Calculations with PBEsol in VASP gave the lattice parameter a, transverse speed of sound and bulk modulus listed here for 7 crystals with the half-Heusler structure that contain tellurium.

```
crystal   a (Å)  transverse speed of sound (km/s)  bulk modulus (GPa)
TiFeTe   5.8069                               3.2               161.6
TiRuTe   6.0627                               2.7               162.7
TiOsTe   6.1047                               2.5               176.2
HfRuTe   6.2168                               2.4               161.6
ZrRuTe   6.2463                               2.8               155.8
LiAgTe   6.5015                               1.6                45.5
RbKTe    8.2804                               1.4                13.4
```

A larger lattice parameter a is, as a rule, accompanied by a lower transverse speed of sound. ZrRuTe departs from this pattern relative to TiOsTe. Its lattice parameter a is larger, 6.2463 Å against 6.1047 Å, while its transverse speed of sound is higher, 2.8 km/s against 2.5 km/s. Going down the group, the transverse speed of sound does not move in one direction: TiRuTe 2.7 km/s, ZrRuTe 2.8 km/s, HfRuTe 2.4 km/s.